### Elemental crystals: elastic constant C11 and transverse speed of sound

This table gives calculated values of the elastic constant C11 and transverse speed of sound for 12 elemental crystals. All calculations were carried out with AM05 in VASP.

| crystal | C11 (GPa) | transverse speed of sound (km/s) |
|---|---|---|
| Sn (I4/mmm) | 61.14 | 1.3 |
| Ge (diamond) | 112.18 | 3.0 |
| Al (fcc) | 128.56 | 3.7 |
| Ti (fcc) | 138.70 | 2.8 |
| Ag (fcc) | 139.62 | 1.8 |
| Si (diamond) | 156.57 | 5.2 |
| Hf (P6/mmm) | 211.61 | 2.2 |
| Ni (fcc) | 315.25 | 3.4 |
| Co (hcp) | 416.31 | 3.6 |
| Fe (fcc) | 469.58 | 4.5 |
| Ru (fcc) | 521.35 | 4.0 |
| C (diamond) | 1072.34 | 12.2 |

The transverse speed of sound and the elastic constant C11 broadly move together. A crystal with a higher transverse speed of sound will usually have a higher elastic constant C11, though not always. The trend does not hold everywhere. Compare Al and Hf, with a transverse speed of sound of 3.7 km/s and 2.2 km/s respectively. Although Al has the higher transverse speed of sound, its elastic constant C11 of 128.56 GPa is lower than the 211.61 GPa found for Hf. The elastic constant C11 ranges from 61.14 GPa for Sn to 1072.34 GPa for C.